Table of minimum direct gap and electronic permittivity for crystals of three elements

This entry collects minimum direct gap and electronic permittivity for 8 crystals of three elements. The values come from r2SCAN calculations carried out in the unnamed plane-wave code. The mean atomic mass column is derived from the formula, not from the calculations.

\begin{tabular}{lrrr}
\hline
crystal & minimum direct gap (eV) & mean atomic mass (u) & electronic relative permittivity \\
\hline
NbSbO4 (P2\_1/c) & 2.6 & 46.4 & 5.22 \\
Rb3NbO8 (I-42m) & 3.5 & 39.8 & 2.67 \\
AlGa4N5 (I-4m2) & 2.6 & 37.6 & 5.20 \\
CdGeO3 (R-3) & 2.5 & 46.6 & 4.20 \\
K3TaO8 (I-42m) & 4.1 & 35.5 & 2.60 \\
SrSnO3 (Imma) & 2.6 & 50.9 & 3.97 \\
Ba2HfO4 (I4/mmm) & 4.0 & 73.9 & 4.07 \\
NaSnP (P6\_3mc) & 1.6 & 57.6 & 8.98 \\
\hline
\end{tabular}

The minimum direct gap and the electronic permittivity tend to move in opposite directions across the table. NbSbO4 does not follow this pattern: its electronic permittivity is higher than that of CdGeO3 (5.22 against 4.20), yet its minimum direct gap is larger (2.6 eV against 2.5 eV).